## Calculated band gaps of crystals that contain zirconium

The table below lists the band gaps of 19 crystals that contain zirconium, calculated at the mBJ level with VASP. Prior to these calculations, all structures were relaxed with PBE. The mean atomic mass given in the table follows from the composition alone and does not depend on the calculations.

```
crystal     structure  mean atomic mass (u)  band gap (eV)
ZrHfSe4        P2_1/m                    98          1.173
ZrTi2Pb3O9      P-3m1                    64          2.822
CsZr2BiO6      P4/mmm                    62          3.037
BaSrZrHfO6        I-4                    59          4.739
SrZr2PbO6        Pmm2                    57          4.298
ZrHfO4         P2_1/m                    56          5.366
KZr2BiO6       P4/mmm                    53          3.206
Ba2ZrTiO6      P4/mmm                    51          3.096
BaSrZr2O6      Pmn2_1                    50          4.417
Zr3HfO8         P-4m2                    48          5.083
SrZrO3           Pnma                    45          4.611
SrZrO3           Imma                    45          4.510
ZrHfTi2O8         I-4                    41          4.108
ZrO2         I4_1/amd                    41          4.811
NaYZr2O6        Fm-3m                    39          3.154
ZrTiGe2O6      P4/mmm                    38          1.972
ZrGeO4           Cmmm                    38          2.762
ZrSiO4        P-42_1m                    31          3.940
ZrTi3O8         I-42m                    30          3.409
```

The band gap ranges from 1.173 eV for ZrHfSe4 to 5.366 eV for ZrHfO4. Comparing the band gap with the mean atomic mass, we find no clear trend in this table.